Calculated Young's modulus and Debye temperature of crystals of space group Imm2

For this report I calculated the Young's modulus and Debye temperature of 8 crystals of space group Imm2, using PET-OMat-S in UPET, and the results are gathered in the table below. The mean atomic mass in the table is not a calculated result, as it follows directly from the chemical formula.

| crystal | Young's modulus (GPa) | mean atomic mass (u) | elastic Debye temperature (K) |
|---|---|---|---|
| Zr3HfTiN5 | 339 | 57.0 | 592 |
| Al3Sb2P | 83 | 59.2 | 332 |
| Ga3SbAsP | 87 | 72.8 | 304 |
| TaCrP2 | 195 | 73.7 | 407 |
| Ta2W2Si7Ge | 339 | 83.2 | 519 |
| TaVAsP | 233 | 84.4 | 425 |
| Cd2HgSe2S | 40 | 102.6 | 173 |
| ZrHf2V | 62 | 124.8 | 182 |

The Debye temperature is highest for Zr3HfTiN5, at 592 K, and lowest for Cd2HgSe2S, at 173 K. The data suggest that the Young's modulus tends to increase with the Debye temperature, even if not every crystal follows this. One exception concerns Al3Sb2P and Ga3SbAsP. The Debye temperature is higher for Al3Sb2P (332 K) than for Ga3SbAsP (304 K), while the Young's modulus of Al3Sb2P, at 83 GPa, is lower than that of Ga3SbAsP, at 87 GPa. Averaged over the 3 crystals that contain tantalum, the Debye temperature is 450 K, compared with 317 K for the rest.